Values of band gaps calculated for crystals of three elements

Below are the band gaps of 8 crystals of three elements, obtained from LDA calculations in FLEUR MaX-R8.1. Geometries come from a separate, earlier relaxation with PBEsol. Unlike the other columns, the mean atomic mass comes from the formula, not from the calculations.

| crystal | mean atomic mass (u) | band gap (eV) |
|---|---|---|
| Cd2PbS3 (Imm2) | 88 | 1.7 |
| SiPbC2 (P6_3mc) | 65 | 0.8 |
| NbW3Si8 (Cmmm) | 72 | 0.0 |
| Nb4Cu3Ir (P4/mmm) | 94 | 0.0 |
| MoSiC2 (P3m1) | 37 | 0.0 |
| MgPbSe2 (R-3m) | 97 | 0.6 |
| Mn2Ni5Pt (P4/mmm) | 75 | 0.0 |
| Sc6InN7 (R-3m) | 34 | 0.2 |

Crystals that contain lead, 3 in number, average 1.0 eV in band gap, while the remainder average 0.0 eV. Between the mean atomic mass and the band gap of these crystals there is no clear connection.